# Crystals of space group Pc and their calculated mean nearest-neighbour distance and band gap

The table below lists the mean nearest-neighbour distance and band gap of 8 crystals of space group Pc, which we calculate with PBE in GPAW.

```
crystal     mean nearest-neighbour distance (Å)  band gap (eV)
ScAlGa2As4                                2.507          0.719
ZrHfSe4                                   2.657          0.705
ZrTiS4                                    2.456          0.554
AlGaSbAs                                  2.536          0.154
HfTiTe4                                   2.801          0.000
TaNbP2                                    2.536          0.000
Ta2AsP                                    2.564          0.000
PdPtSiGe                                  2.472          0.000
```

We find no clear connection between the band gap and the mean nearest-neighbour distance of these crystals.